Calculated substitution energy and change in volume per atom of strontium-doped crystals

For 18 strontium-doped crystals, the substitution energy and change in volume per atom were calculated with MACE-MPA-0 using MACE, and the results are given below.

<table>
<tr><th>crystal</th><th>crystal structure</th><th>defect</th><th>substitution energy (eV)</th><th>change in volume (%)</th></tr>
<tr><td>KNbO3</td><td>P4mm</td><td>Sr-doped, cell of 40 atoms</td><td>-2.7</td><td>-1.211</td></tr>
<tr><td>KAuC2N2</td><td>R-3</td><td>Sr-doped, cell of 36 atoms</td><td>-2.1</td><td>-0.952</td></tr>
<tr><td>KZnP</td><td>P6_3/mmc</td><td>Sr-doped, −1% biaxial strain in the (0001) plane, cell of 24 atoms</td><td>-0.6</td><td>-2.222</td></tr>
<tr><td>YB6</td><td>Pm-3m</td><td>Sr-doped, cell of 56 atoms</td><td>-0.3</td><td>0.748</td></tr>
<tr><td>K3LiGe4</td><td>Pnma</td><td>Sr-doped, cell of 32 atoms</td><td>-0.2</td><td>-1.289</td></tr>
<tr><td>BaAu5</td><td>P6/mmm</td><td>Sr-doped, cell of 36 atoms</td><td>-0.1</td><td>-0.681</td></tr>
<tr><td>CaPd5</td><td>P6/mmm</td><td>Sr-doped, +1.6% biaxial strain in the (0001) plane, cell of 36 atoms</td><td>0.0</td><td>0.124</td></tr>
<tr><td>BaScGeH</td><td>P-6m2</td><td>Sr-doped, cell of 32 atoms</td><td>0.0</td><td>-1.564</td></tr>
<tr><td>BaMn2As2</td><td>I4/mmm</td><td>Sr-doped, cell of 25 atoms</td><td>0.0</td><td>-1.303</td></tr>
<tr><td>Ba3P</td><td>P6_3/mcm</td><td>Sr-doped, cell of 24 atoms</td><td>0.0</td><td>-1.651</td></tr>
<tr><td>BaSi2</td><td>P6/mmm</td><td>Sr-doped, cell of 36 atoms</td><td>0.0</td><td>-0.792</td></tr>
<tr><td>CaSi2</td><td>R-3m</td><td>Sr-doped, cell of 24 atoms</td><td>0.2</td><td>1.337</td></tr>
<tr><td>La5Pb3</td><td>P6_3/mcm</td><td>Sr-doped, cell of 32 atoms</td><td>0.2</td><td>0.608</td></tr>
<tr><td>La3Ag4Sn4</td><td>Immm</td><td>Sr-doped, cell of 33 atoms</td><td>0.5</td><td>0.407</td></tr>
<tr><td>LaCeFe2Si2</td><td>P4mm</td><td>Sr-doped, cell of 24 atoms</td><td>0.9</td><td>1.212</td></tr>
<tr><td>GdYPt2Bi2</td><td>R3m</td><td>Sr-doped, cell of 24 atoms</td><td>1.0</td><td>1.204</td></tr>
<tr><td>YNi5</td><td>P6/mmm</td><td>Sr-doped, cell of 36 atoms</td><td>1.8</td><td>1.058</td></tr>
<tr><td>Ba2ScNbO6</td><td>Fm-3m</td><td>Sr-doped, cell of 40 atoms</td><td>4.9</td><td>4.295</td></tr>
</table>

The substitution energy ranges from -2.7 eV for Sr-doped KNbO3 to 4.9 eV for Sr-doped Ba2ScNbO6. As a tendency, the substitution energy grows with the change in volume per atom across these crystals. Compare Sr-doped KAuC2N2 and Sr-doped Ba3P: the change in volume per atom is -0.952 % for Sr-doped KAuC2N2 and -1.651 % for Sr-doped Ba3P, yet the substitution energy of Sr-doped KAuC2N2, -2.1 eV, is lower than that of Sr-doped Ba3P, 0.0 eV. Neutral defects are assumed throughout, and atoms are exchanged with the pure elements in computing their energies.